### Minimum direct gaps of crystals of space group P6_3/mmc

Below are 10 crystals of space group P6_3/mmc. Their minimum direct gaps were calculated using PBE as implemented in GPAW 26.7.0. The geometries used here come from an earlier relaxation with PBEsol. The mean atomic mass follows from the formula alone and needs no calculation.

```
crystal	mean atomic mass (u)	minimum direct gap (eV)
InTlS2	96	1.230
InAgO2	64	1.056
KZnAs	60	0.460
K3Sb	60	0.502
KLaO2	53	1.371
Zn2Ga2O5	39	1.131
Sc2GaN3	34	1.502
NaS	28	1.299
SiO2	20	5.443
C	12	4.981
```

Of these crystals, SiO2 has the largest minimum direct gap, at 5.443 eV, whilst KZnAs has the smallest minimum direct gap, at 0.460 eV. The mean atomic mass generally runs against the minimum direct gap: where one is larger, the other is usually lower. The tendency does not hold for InTlS2 against KZnAs: the minimum direct gap is larger for InTlS2 (1.230 eV against 0.460 eV), whereas its mean atomic mass is higher (96 u against 60 u).